I ran PET-OMat-S calculations in UPET for 11 crystals of space group P3m1 that contain nitrogen, and the table collects the resulting density and elastic constant C13.

```
crystal     density (g/cm³)  C13 (GPa)
Al2In4P3N3              4.7      63.63
CrW3N4                 11.9     232.79
Fe2NCl                  5.0      23.75
Ga2InSb2N               5.6      31.50
Ga3AsN4                 5.5      57.65
Hf3Nb3CN5              10.8     196.19
AlInSbN                 5.2      40.44
NbW3CN3                13.6     209.26
Co2NCl                  5.4      49.59
ZnSnN2                  6.3      64.98
V4WCN4                  8.3     162.99
```

If I sort the table by elastic constant C13, CrW3N4 comes out on top at 232.79 GPa and Fe2NCl at the bottom at 23.75 GPa. I see a general tendency for the elastic constant C13 to be higher when the density is higher. It is a tendency, not a law. The tendency does not hold for Ga2InSb2N compared with Al2In4P3N3. Although the density of Ga2InSb2N is higher (5.6 g/cm³ against 4.7 g/cm³), its elastic constant C13, 31.50 GPa, is lower than the 63.63 GPa of Al2In4P3N3. The 3 crystals that contain tungsten have a mean elastic constant C13 of 201.68 GPa, the others one of 65.97 GPa.